Silicon vacancies: outward shift of the neighbours, maximum shift of a host atom and defect formation energy

Below are the outward shift of the neighbours, maximum shift of a host atom and defect formation energy for 14 silicon vacancies. I computed every value with PET-OMat-S in UPET.

| crystal | crystal structure | defect | mean outward shift of neighbours (Å) | max. shift of a host atom (Å) | defect formation energy (eV) |
|---|---|---|---|---|---|
| Si7Ge | P-43m | Si vacancy (next to 1 Ge and 3 Si), cell of 31 atoms | -0.271 | 0.582 | 3.44 |
| Co3NiSi8 | Pmmm | Si vacancy (next to 2 Co and 2 Ni), cell of 23 atoms | -0.145 | 0.157 | 1.78 |
| Si15Ge | Amm2 | Si vacancy (site 4 of 8), cell of 31 atoms | -0.136 | 0.290 | 3.56 |
| ZrCo2Si2 | I4/mmm | Si vacancy, cell of 24 atoms | -0.089 | 0.093 | 3.30 |
| SiAs2 | Pa-3 | Si vacancy, cell of 23 atoms | -0.071 | 0.083 | 1.67 |
| TiVSi4 | P2/c | Si vacancy (next to 5 Si, 2 Ti and 3 V), cell of 23 atoms | -0.032 | 0.147 | 2.02 |
| Co2PtSi6 | Immm | Si vacancy (9-fold site), cell of 35 atoms | -0.021 | 0.066 | 1.30 |
| CoNiSi4 | C2/m | Si vacancy (site 2 of 4), cell of 35 atoms | -0.021 | 0.098 | 1.89 |
| W2MoSi6 | C2/m | Si vacancy (next to 5 Si and 5 W), cell of 26 atoms | -0.010 | 0.116 | 2.29 |
| TiSi | Cmmm | Si vacancy, cell of 31 atoms | -0.009 | 0.055 | 0.77 |
| Mg2Si | antifluorite | Si vacancy, cell of 23 atoms | -0.006 | 0.006 | 1.34 |
| SiO2 | rutile | Si vacancy, cell of 23 atoms | 0.119 | 0.152 | 13.66 |
| NbSiC2 | P3m1 | Si vacancy (site 2 of 2), cell of 31 atoms | 0.286 | 0.322 | 5.40 |
| Si | Cmcm | Si vacancy (site 2 of 2), +1% biaxial strain in the (11-20) plane, cell of 31 atoms | 0.412 | 0.690 | 3.29 |

The Si vacancy in Si has the largest maximum shift of a host atom in the table (0.690 Å), and the Si vacancy in Mg2Si has the smallest maximum shift of a host atom (0.006 Å). Crystals with a higher defect formation energy mostly have a larger maximum shift of a host atom as well, though not in every case.

The Si vacancy in ZrCo2Si2 and the Si vacancy in Co3NiSi8 do not fit the trend: defect formation energy 3.30 eV against 1.78 eV, yet maximum shift of a host atom 0.093 Å against 0.157 Å, so the maximum shift of a host atom of the Si vacancy in ZrCo2Si2 is smaller. The Si vacancy in ZrCo2Si2 and the Si vacancy in Si have nearly the same defect formation energy (3.30 eV and 3.29 eV), but clearly different maximum shifts of a host atom (0.093 Å and 0.690 Å).

These are neutral defects, and their energies assume atoms are exchanged with the pure elements.